### Results for films with (001) faces that contain fluorine, electron affinity, minimum direct gap and mean nearest-neighbour distance

The table below gives the electron affinity, minimum direct gap and mean nearest-neighbour distance of 7 films with (001) faces that contain fluorine, all calculated with PBEsol in the unnamed plane-wave code.

| crystal | crystal structure | film | electron affinity (eV) | minimum direct gap (eV) | mean nearest-neighbour distance (Å) |
|---|---|---|---|---|---|
| KF(001) | rock salt | 10.6 Å | 0.711 | 5.35 | 2.621 |
| Sr2NF(001) | – | 13 Å, F at the surface | 1.518 | 1.04 | 2.535 |
| Sr10N5Cl2F3(001) | – | 13 Å, Cl at the surface | 1.995 | 1.21 | 2.555 |
| NaMgF3(001) | Pnma | 5.4 Å | 2.057 | 5.67 | 1.998 |
| Sr10Br2N5F3(001) | – | 13 Å, Br at the surface | 2.716 | 1.11 | 2.570 |
| SrGeF6(001) | Fm-3m | 12.6 Å | 2.961 | 5.85 | 1.875 |
| LiAgF4(001) | P2_1/c | 12.1 Å | 7.783 | 0.62 | 1.890 |

SrGeF6(001) has the largest minimum direct gap in the table (5.85 eV). The smallest minimum direct gap belongs to LiAgF4(001) (0.62 eV). Sorting by minimum direct gap does not sort the mean nearest-neighbour distance in any recognizable way. Averaged over the 3 crystals that contain nitrogen, the minimum direct gap is 1.12 eV, against 4.37 eV for the rest.